Computed effective electron mass, effective hole mass, formation energy and band gap of crystals of space group I4/mmm that contain fluorine

What you see in the table are the effective electron mass, effective hole mass, formation energy and band gap of 8 crystals of space group I4/mmm that contain fluorine, calculated with r2SCAN using VASP.

```
crystal,electron mass (mₑ),hole mass (mₑ),formation energy (eV/atom),band gap (eV)
Cs2SiCl2F4,0.510,2.185,-2.88,6.208
Na5Cl4F,0.475,2.020,-2.14,5.042
ScAlTl2F8,0.590,1.503,-3.38,4.810
ScAg3Cl4F2,0.595,2.149,-1.60,3.030
Cs2InAgCl2F4,0.451,1.243,-2.27,2.644
Cd4CF4,0.234,1.751,-1.40,1.673
Bi2Cl5F,0.185,0.137,-1.27,1.664
Au5Cl4F,0.439,1.774,-0.08,1.207
```

The formation energy is highest for Au5Cl4F (-0.08 eV/atom) and lowest for ScAlTl2F8 (-3.38 eV/atom). As a rough pattern, crystals with a higher formation energy tend to have a smaller band gap, though not every pair follows it. Cs2SiCl2F4 and ScAlTl2F8 go against the trend. Cs2SiCl2F4 has the higher formation energy of the two (-2.88 eV/atom versus -3.38 eV/atom), but its band gap of 6.208 eV is larger than the 4.810 eV we get for ScAlTl2F8.